Calculated defect formation energy and outward shift of the neighbours of copper vacancies

The following table gives the defect formation energy and outward shift of the neighbours for 16 copper vacancies. Every entry is the result of an r2SCAN calculation performed with the unnamed code.

```
crystal     crystal structure                                      defect  defect formation energy (eV)  mean outward shift of neighbours (Å)
Cu5AgSn2                 Pmm2  Cu vacancy (site 3 of 3), cell of 31 atoms                         0.088                                -0.014
Cu2GeSe3                   Cc  Cu vacancy (site 1 of 2), cell of 35 atoms                         0.336                                -0.085
Cu2HgSnSe4              I-42m                Cu vacancy, cell of 31 atoms                         0.499                                -0.069
LaCuAuGe2               I-4m2                Cu vacancy, cell of 24 atoms                         0.504                                 0.025
Cu3PS4                 Pmn2_1  Cu vacancy (site 2 of 2), cell of 31 atoms                         0.508                                -0.022
InCu7O4                  C2/m  Cu vacancy (site 2 of 4), cell of 23 atoms                         0.522                                 0.085
TlCu2Te2               I4/mmm                Cu vacancy, cell of 24 atoms                         0.551                                -0.030
Al5Cu                   P-3m1                Cu vacancy, cell of 47 atoms                         0.588                                -0.030
Cu3TeS3Cl                 R3m                Cu vacancy, cell of 31 atoms                         0.639                                 0.022
Al2CuIr                  Cmme                Cu vacancy, cell of 31 atoms                         0.722                                -0.038
Y2InCu                 P4/mmm                Cu vacancy, cell of 31 atoms                         0.726                                 0.051
In3Cu8Ag                  R3m  Cu vacancy (site 2 of 4), cell of 35 atoms                         0.910                                -0.021
GaCuSiSe4                 I-4                Cu vacancy, cell of 34 atoms                         0.929                                -0.112
Al3Cu                    C2/m                Cu vacancy, cell of 47 atoms                         0.929                                -0.001
AlCu                     C2/m  Cu vacancy (site 2 of 3), cell of 29 atoms                         1.047                                -0.040
ZnNiCu2                P4/mmm                Cu vacancy, cell of 31 atoms                         1.201                                -0.028
```

The outward shift of the neighbours ranges from -0.112 Å for the Cu vacancy in GaCuSiSe4 to 0.085 Å for the Cu vacancy in InCu7O4. The outward shift of the neighbours gives little indication of the defect formation energy here. The two do not appear to be related in any clear way. I have separated the 3 crystals that contain selenium from the rest. Their mean outward shift of the neighbours is -0.089 Å, against -0.003 Å for the others.

I treat all defects as neutral, and I give their energies for atoms exchanged with the pure elements.